Computed outward shift of the neighbours and density of states near the Fermi level for a set of point defects in crystals that contain yttrium

For each of 11 point defects in crystals that contain yttrium, the table gives the outward shift of the neighbours and density of states near the Fermi level as calculated with r2SCAN in VASP.

| crystal | crystal structure | defect | mean outward shift of neighbours (Å) | DOS within 0.4 eV of the Fermi level (states/eV per atom) |
|---|---|---|---|---|
| YB6 | Pm-3m | Y vacancy, cell of 27 atoms | -0.010 | 0.1 |
| YSc2N3 | P-3m1 | N vacancy (next to 6 Sc), cell of 23 atoms | 0.073 | 0.1 |
| YAuSn | P6_3mc | Y-on-Au antisite, cell of 36 atoms | -0.043 | 0.3 |
| YCuAs2 | P4/nmm | Y vacancy, cell of 31 atoms | -0.028 | 0.3 |
| SrYPb6 | Fm-3m | Sr-on-Y antisite, cell of 32 atoms | 0.078 | 0.4 |
| YIn3 | Cu3Au type | Y-on-In antisite, cell of 32 atoms | 0.025 | 0.4 |
| YRh | CsCl type | Y vacancy, cell of 31 atoms | 0.088 | 0.4 |
| YCu5 | P6/mmm | Y vacancy, cell of 35 atoms | -0.036 | 0.5 |
| Y2Pd2Pb | P4/mbm | Pb vacancy, cell of 29 atoms | -0.011 | 0.5 |
| YIr2 | cubic Laves | Ir-on-Y antisite, cell of 24 atoms | -0.061 | 0.8 |
| Y | hcp | Y vacancy, cell of 35 atoms | 0.018 | 1.7 |

The outward shift of the neighbours does not follow the density of states near the Fermi level in any consistent way here. Extremes of outward shift of the neighbours: maximum 0.088 Å (the Y vacancy in YRh), minimum -0.061 Å (the Ir-on-Y antisite in YIr2).